## Shear modulus, volume per atom and longitudinal speed of sound calculated for crystals of space group R3m

Listed below are 8 crystals of space group R3m together with their shear modulus, volume per atom and longitudinal speed of sound. These quantities were computed at the PBE level, and VASP was used for all calculations.

```
crystal     shear modulus (GPa)  volume per atom (Å³)  longitudinal speed of sound (km/s)
ScAlO3                       95                  10.6                                9.24
Al4GaAs4P                    41                  23.0                                5.82
Al5As4P                      41                  23.0                                6.10
Al3GaSb3As                   30                  28.5                                4.62
GaInSbAs                     27                  30.1                                3.93
Zn4Te3Se                     24                  28.0                                3.80
Zn4CdTe2S3                   23                  25.0                                4.16
In5Sb2As2P                   16                  31.7                                3.54
```

The volume per atom ranges from 10.6 Å³ for ScAlO3 to 31.7 Å³ for In5Sb2As2P. In most cases, the volume per atom is smaller where the longitudinal speed of sound is higher. An exception is found for Al3GaSb3As and Zn4Te3Se. The longitudinal speed of sound of Al3GaSb3As is higher (4.62 km/s against 3.80 km/s), yet its volume per atom is larger (28.5 Å³ against 28.0 Å³). For the 3 crystals that contain antimony, the volume per atom averages 30.1 Å³, against 21.9 Å³ for all other entries.

The volumes obtained with PBE are usually slightly overestimated, and the densities are therefore slightly underestimated.